### Crystals that contain tin: minimum direct gaps

In the table below, 19 crystals that contain tin are listed together with their minimum direct gaps, which were calculated with LDA using GPAW. The crystal structures had been relaxed with r2SCAN before these calculations. The mean atomic mass is determined by the formula alone and does not come from the calculations.

\begin{tabular}{lrr}
\hline
crystal & minimum direct gap (eV) & mean atomic mass (u) \\
\hline
Sn8Pb2Te5Se5 (Cm) & 0.18 & 120 \\
SnPb2Te2Se (P-3m1) & 0.30 & 145 \\
Si3Sn2 (C2/m) & 0.30 & 64 \\
Ge4Sn3Te6Se (Cm) & 0.42 & 107 \\
Sc2ZnSnN4 (Pm) & 0.91 & 41 \\
Al2SnPbO6 (I-42m) & 1.22 & 48 \\
Ge3SnO8 (C2/m) & 1.23 & 39 \\
SnO2 (Pbcn) & 1.25 & 50 \\
HfSn3O8 (P-42m) & 1.80 & 55 \\
CdGe2SnO7 (C2) & 2.00 & 44 \\
SnO2 (C222\_1) & 2.23 & 50 \\
Sr3HfSn2O9 (P4/mmm) & 2.25 & 55 \\
GeSnO4 (P321) & 2.25 & 43 \\
ZrSnPb2O6 (Amm2) & 2.26 & 72 \\
SrCaSn2O6 (P4/mmm) & 2.37 & 46 \\
HfSnPb2O6 (P4/mmm) & 2.38 & 81 \\
Hf3SnO8 (Immm) & 2.58 & 65 \\
BaHf2SnO6 (Pmm2) & 3.20 & 71 \\
Si3SnO8 (Immm) & 3.70 & 28 \\
\hline
\end{tabular}

The largest minimum direct gap in the table is found for Si3SnO8 (3.70 eV), the smallest for Sn8Pb2Te5Se5 (0.18 eV). The values of the minimum direct gap and of the mean atomic mass show no evident relation to each other in this table. A mean minimum direct gap of 2.19 eV is found for the 14 crystals that contain oxygen, compared with 0.42 eV for the rest.